## Calculated outward shift of the neighbours and maximum shift of a host atom of tungsten vacancies

Calculated values of outward shift of the neighbours and maximum shift of a host atom are given below for 12 tungsten vacancies. All were obtained with PET-OMAD-S in UPET 0.3.1.

```
crystal,crystal structure,defect,mean outward shift of neighbours (Å),max. shift of a host atom (Å)
NbWO4,Cmmm,"W vacancy, cell of 23 atoms",0.17,0.274
TaWO4,Cmmm,"W vacancy, cell of 23 atoms",0.16,0.252
W2SnSe2S4,–,"W vacancy (next to 3 S and 3 Se), sheet, cell of 26 atoms",0.12,0.735
SrW4O12,Im-3m,"W vacancy, cell of 33 atoms",0.10,0.405
WSiC2,P3m1,"W vacancy, cell of 35 atoms",0.09,0.139
ReWO6,P4/mmm,"W vacancy, cell of 31 atoms",0.06,0.080
VWN2,Imm2,"W vacancy, cell of 31 atoms",0.06,0.106
Zr2WSi2,P4/mbm,"W vacancy, cell of 29 atoms",0.05,0.102
NbW,Cmmm,"W vacancy, cell of 31 atoms",-0.02,0.069
W2Mo,P-3m1,"W vacancy, cell of 26 atoms",-0.02,0.026
TiPd2WSi4,P4/mmm,"W vacancy, cell of 31 atoms",-0.07,0.102
W5Ge3,P6_3/mcm,"W vacancy (8-fold site), cell of 31 atoms",-0.14,0.163
```

The outward shift of the neighbours and the maximum shift of a host atom tend to rise together, with a larger outward shift of the neighbours usually accompanied by a larger maximum shift of a host atom. An exception is seen for the W vacancy in ReWO6 and the W vacancy in W5Ge3: the W vacancy in ReWO6 has the larger outward shift of the neighbours of the two (0.06 Å against -0.14 Å), yet its maximum shift of a host atom is smaller (0.080 Å against 0.163 Å). The maximum shift of a host atom is largest for the W vacancy in W2SnSe2S4, with 0.735 Å, and smallest for the W vacancy in W2Mo, with 0.026 Å.